Shear modulus, elastic constant C33 and transverse speed of sound across crystals that contain scandium

Using the unnamed code with PBE, we calculated the shear modulus, elastic constant C33 and transverse speed of sound of 12 crystals that contain scandium. The table summarises these values.

| crystal | shear modulus (GPa) | C33 (GPa) | transverse speed of sound (km/s) |
|---|---|---|---|
| Sc3Al2GaN6 (R3) | 63 | 193.3 | 4.1 |
| Sr2ScVO6 (I4/m) | 50 | 281.0 | 3.2 |
| YSc2GaN4 (R3m) | 86 | 375.2 | 4.0 |
| ScAlO3 (R3c) | 98 | 249.2 | 5.0 |
| Sc2O3 (R-3c) | 82 | 246.2 | 4.6 |
| ScGaO3 (R-3c) | 68 | 168.8 | 3.9 |
| YSc2AlN4 (R3m) | 121 | 414.5 | 5.1 |
| Sc2AlBiO6 (R3) | 64 | 203.6 | 3.3 |
| ScGaAu2O4 (P-3m1) | 47 | 372.8 | 2.3 |
| LuScAlBiO6 (R3) | 67 | 190.5 | 3.0 |
| ScPO4 (I-4) | 15 | 65.5 | 3.0 |
| Sc3Ga5N8 (P3m1) | 66 | 246.6 | 3.7 |

- Crystals with a higher shear modulus mostly have a higher transverse speed of sound as well, although this is a tendency rather than a strict rule.
- Compare LuScAlBiO6 with Sc3Al2GaN6. Although the shear modulus of LuScAlBiO6 (67 GPa) is higher than that of Sc3Al2GaN6 (63 GPa), the transverse speed of sound of LuScAlBiO6 (3.0 km/s) is lower than that of Sc3Al2GaN6 (4.1 km/s).
- The highest transverse speed of sound in the table belongs to YSc2AlN4 (5.1 km/s). The lowest transverse speed of sound belongs to ScGaAu2O4 (2.3 km/s).